This table gives the band gaps for 6 crystals that contain nitrogen. The values come from calculations with M06-2X, done in VASP 6.6.1. The structures used here come from an earlier relaxation with HSE06. The mean atomic mass follows directly from the formula. No calculation is needed for it.

| crystal | structure | mean atomic mass (u) | band gap (eV) |
|---|---|---|---|
| MgCN2 | I-42d | 16 | 7.38 |
| Mg3ZnC4N8 | C2 | 19 | 7.18 |
| MgZnC2N4 | I2_12_12_1 | 21 | 7.17 |
| MgZn3C4N8 | C2 | 24 | 7.05 |
| ZnCN2 | I-42d | 26 | 7.06 |
| SiGe5N8 | Pm | 36 | 7.49 |

The band gap of SiGe5N8 is 7.49 eV, the largest in the table. The band gap of MgZn3C4N8 is 7.05 eV, the smallest. The data give no clear trend between the mean atomic mass and the band gap.

A calculated crystal is not necessarily one that can be made. These calculations do not decide this. Some of the crystals here are known only on paper.